### Calculated gap between filled and empty levels and maximum atomic spin moment of point defects in crystals that contain aluminium

Calculations with mBJ in VASP have now been completed for 14 point defects in crystals that contain aluminium, and the table presents the resulting gap between filled and empty levels and maximum atomic spin moment. Before the present calculations, PBEsol had been used to relax the crystal structures.

| crystal | crystal structure | defect | gap between filled and empty levels (eV) | max. spin moment of an atom (μB) |
|---|---|---|---|---|
| GaAl3N4 | P-43m | 25% C | 0.00 | 0.340 |
| AlInP2 | P-4m2 | In vacancy, cell of 31 atoms | 0.00 | 0.123 |
| Al2AsP | R3m | Pb-doped, −1.2% biaxial strain in the (0001) plane, cell of 28 atoms | 0.15 | 0.125 |
| AlGaO3 | R32 | 25% Ge | 0.29 | 0.458 |
| Al2SbP | P-4m2 | Al-on-Sb antisite, cell of 32 atoms | 0.34 | 0.151 |
| AlGaIn2N4 | I-4 | Ga vacancy, cell of 31 atoms | 0.39 | 0.535 |
| Y3Al2InN6 | P31m | N vacancy (next to 1 In and 3 Y), cell of 35 atoms | 0.74 | 0.093 |
| AlGa2P2N | Imm2 | P interstitial, cell of 31 atoms | 0.88 | 0.287 |
| AlBN2 | Pm | Al vacancy, cell of 31 atoms | 1.24 | 0.282 |
| ScAlGa2N4 | P-42m | 25% C | 1.72 | 0.394 |
| Al2GaInO6 | Cm | Al vacancy (6-fold site), cell of 29 atoms | 1.87 | 0.762 |
| KAlGeO4 | P31c | Bi-doped, cell of 42 atoms | 2.05 | 0.282 |
| ScAlN2 | Cm | Fe-doped, +1.5% biaxial strain in the (10-10) plane, cell of 36 atoms | 2.06 | 3.842 |
| Al2O3 | C2/m | 8.33% F | 2.43 | 0.102 |

For these crystals, gap between filled and empty levels and maximum atomic spin moment appear to vary independently of each other. Averaged over the 4 crystals that contain phosphorus, the gap between filled and empty levels is 0.34 eV. For the remaining crystals the mean is 1.28 eV.